Let us work through a set of 10 point defects in crystals that contain nitrogen. Their maximum gap near the Fermi level and maximum atomic spin moment were calculated with Quantum ESPRESSO 7.5 at the PBEsol level and are listed below.

```
crystal,crystal structure,defect,max. gap near the Fermi level (eV),max. spin moment of an atom (μB)
V3Ga3N8,Pm,"H interstitial, cell of 29 atoms",0.73,0.3
Si3Ge3N8,Pm,"Si vacancy (site 2 of 3), cell of 27 atoms",2.27,0.7
AlN,wurtzite,"2.78% Pb, +1% biaxial strain in the (0001) plane",2.20,0.2
GaAl3N4,C222,"Ga vacancy, −2.4% biaxial strain in the (110) plane, cell of 31 atoms",1.93,0.5
GaAlN2,Cm,"Ga vacancy (site 3 of 3), cell of 35 atoms",2.15,0.5
InAlN2,P3m1,"Fe-doped, +1.6% biaxial strain in the (0001) plane, cell of 36 atoms",0.69,3.4
Si2GeN4,Pm,6.25% S,1.59,0.1
Sc2Al3InN6,P31m,"Ge-doped, cell of 36 atoms",1.09,0.2
AlGaB2N4,Amm2,"N vacancy (next to 2 Al and 2 B), cell of 31 atoms",1.75,0.1
LiH2N,I-4,"S-doped, cell of 32 atoms",0.93,0.2
```

There is no obvious tendency linking maximum atomic spin moment and maximum gap near the Fermi level among these crystals. Reading down the maximum gap near the Fermi level column, the Si vacancy in Si3Ge3N8 has the largest value at 2.27 eV, and Fe-doped InAlN2 has the smallest at 0.69 eV.